## Computed lattice parameter c, density, mean nearest-neighbour distance and band gap of crystals with the wurtzite structure

The lattice parameter c, density, mean nearest-neighbour distance and band gap of 13 crystals with the wurtzite structure were calculated with MS2 in VASP 6.6.1 and are gathered in the table that follows.

\begin{tabular}{lrrrr}
\hline
crystal & c (Å) & density (g/cm³) & mean nearest-neighbour distance (Å) & band gap (eV) \\
\hline
BeO & 4.367 & 3.0 & 1.64 & 8.21 \\
BP & 5.273 & 3.0 & 1.95 & 1.42 \\
CdO & 5.657 & 6.5 & 2.20 & 0.00 \\
InN & 5.733 & 6.8 & 2.16 & 0.00 \\
NbN & 6.019 & 6.8 & 1.97 & 0.00 \\
SiGe & 6.458 & 3.9 & 2.40 & 0.82 \\
BiSb & 6.580 & 6.9 & 2.96 & 0.00 \\
CdS & 6.775 & 4.7 & 2.55 & 1.52 \\
MgSe & 6.808 & 3.3 & 2.57 & 3.39 \\
CdSe & 7.059 & 5.5 & 2.65 & 0.98 \\
AlSb & 7.165 & 4.2 & 2.67 & 1.43 \\
CdTe & 7.543 & 5.8 & 2.82 & 1.05 \\
InSb & 7.556 & 5.7 & 2.82 & 0.00 \\
\hline
\end{tabular}

Crystals with a higher density tend to have a smaller band gap, though the trend is not strict. Among the crystals that break the pattern are CdS and BP, where a higher density for CdS (4.7 g/cm³ against 3.0 g/cm³) goes with a larger band gap (1.52 eV against 1.42 eV).

CdTe is also an exception when set beside SiGe, because its density of 5.8 g/cm³ is higher than the 3.9 g/cm³ of SiGe while its band gap of 1.05 eV is larger than the 0.82 eV of SiGe. For CdO 6.5 g/cm³, CdS 4.7 g/cm³, CdSe 5.5 g/cm³, CdTe 5.8 g/cm³, the density does not move the same way at every step as the changing element descends its group.